**Densities of states near the Fermi level for a set of crystals that contain arsenic**

Using VASP 6.6.1 at the LAK level, we obtained the densities of states near the Fermi level of 10 crystals that contain arsenic, as listed below. Each structure had been relaxed with r2SCAN before the present calculations. Unlike the other columns, the mean atomic mass is obtained from the formula rather than from the calculations.

| crystal | structure | mean atomic mass (u) | DOS within 0.2 eV of the Fermi level (states/eV per atom) |
|---|---|---|---|
| AlGaAsN | Cm | 46.41 | 0.091 |
| BaNa6As | R-3m | 43.77 | 0.430 |
| V4AsC2Cl | P-6m2 | 42.27 | 0.846 |
| Cu3AsS4 | P-43m | 49.23 | 0.258 |
| Ta3As5 | Pmmm | 114.68 | 0.511 |
| SrPd2SbAs | I4mm | 99.43 | 0.373 |
| In3As2N | P3m1 | 84.72 | 0.092 |
| CoPdSbAs | Pmm2 | 90.51 | 0.533 |
| SiSnAs2 | I-42d | 74.16 | 0.077 |
| SrPd2BiAs | I4mm | 116.87 | 0.402 |

Within this set, the density of states near the Fermi level shows no evident dependence on the mean atomic mass.